The band gaps given here for 7 crystals that contain sulfur were obtained by calculation, with PBE as the method and SIESTA as the code. Before these calculations, the crystal structures had been relaxed with a different method, PBEsol. Unlike the other columns, the mean atomic mass comes from the formula of each crystal rather than from the calculations.

\begin{tabular}{lrrr}
\hline
crystal & structure & band gap (eV) & mean atomic mass (u) \\
\hline
TaSnS2 & P6\_3/mmc & 0.000 & 90.9 \\
Sn2SeS3 & Imm2 & 0.689 & 68.8 \\
La2SO6 & C2/c & 4.887 & 45.1 \\
SrCaW2S6 & P4/mmm & 0.000 & 68.8 \\
CrAgS2 & R3m & 0.698 & 56.0 \\
ZrCu2PbS4 & Pm & 0.273 & 69.2 \\
CrCuS2 & R3m & 0.335 & 44.9 \\
\hline
\end{tabular}

The two properties tend to move in opposite directions: where the mean atomic mass is higher, the band gap is usually smaller. One exception is CrAgS2 compared with CrCuS2. Although the mean atomic mass of CrAgS2 is higher, at 56.0 u against 44.9 u, its band gap of 0.698 eV is larger than the 0.335 eV of CrCuS2. For La2SO6 and CrCuS2, the mean atomic mass is almost equal, at 45.1 u and 44.9 u, whereas the band gap is clearly different, at 4.887 eV and 0.335 eV.